**Volume per atom, density, net spin moment per atom and degree of spin polarisation near the Fermi level of crystals that contain nickel**

PBEsol calculations performed in Quantum ESPRESSO provide the volume per atom, density, net spin moment per atom and degree of spin polarisation near the Fermi level of the 10 crystals that contain nickel collected here.

| crystal | structure | volume per atom (Å³) | density (g/cm³) | net moment per atom (μB) | degree of spin polarisation (%) |
|---|---|---|---|---|---|
| FeCoNi2 | Heusler | 10.78 | 8.944 | 1.445 | 82.56 |
| FeNi2Au | Pmma | 12.45 | 12.347 | 1.103 | 64.35 |
| FeNiPdPt | Pmmm | 13.06 | 13.220 | 1.179 | 53.99 |
| AlNi6Pt | P4/mmm | 11.27 | 10.578 | 0.273 | 57.08 |
| Mn3NiN | P4/mmm | 10.17 | 7.759 | 0.913 | 48.72 |
| MnNi3Pt4 | P4mm | 13.10 | 16.027 | 0.783 | 25.43 |
| NiPt2RuSi4 | Pm | 13.78 | 9.979 | 0.026 | 0.13 |
| NiAgO2 | P6_3/mmc | 11.12 | 7.415 | 0.171 | 54.87 |
| Fe2NiPtB4 | Pm | 8.38 | 10.122 | 0.034 | 30.08 |
| Co2NiPt | P4mm | 11.74 | 13.136 | 1.152 | 77.13 |

A higher degree of spin polarisation near the Fermi level is, for most entries, accompanied by a larger net spin moment per atom. The trend does not hold for FeNi2Au and FeNiPdPt. Although the degree of spin polarisation near the Fermi level of FeNi2Au, 64.35 %, is higher than that of FeNiPdPt, 53.99 %, the net spin moment per atom of FeNi2Au (1.103 μB) is smaller than that of FeNiPdPt (1.179 μB).